Density, longitudinal speed of sound, transverse speed of sound and Poisson's ratio across crystals of space group P3m1

Here are 12 crystals of space group P3m1. We calculated their density, longitudinal speed of sound, transverse speed of sound and Poisson's ratio with MACE-MPA-0, using MACE.

```
crystal        density (g/cm³)  longitudinal speed of sound (km/s)  transverse speed of sound (km/s)  Poisson's ratio
Pb6Te2Se3S                7.79                                3.01                             1.656            0.283
MgSiAs2                   3.33                                4.26                             1.910            0.374
Ca4AlGa3Si4H4             3.14                                5.95                             3.503            0.234
AlRhRu                    9.09                                6.37                             3.353            0.308
LaGdSO2                   6.42                                5.23                             2.888            0.281
NiSiN2                    4.75                                6.78                             3.343            0.339
CrCoTeSe                  7.22                                3.90                             1.901            0.344
ZrNbSi                    6.04                                4.54                             1.742            0.414
GeSn2C                    6.02                                4.02                             1.990            0.337
NbMo3C2N2                 8.56                                8.23                             4.200            0.324
Mg3HgSe2S2                3.92                                4.29                             2.108            0.341
Co2NiRh                   9.67                                5.96                             3.180            0.300
```

The density doesn't tell you much about the Poisson's ratio here. They aren't related in any clear way.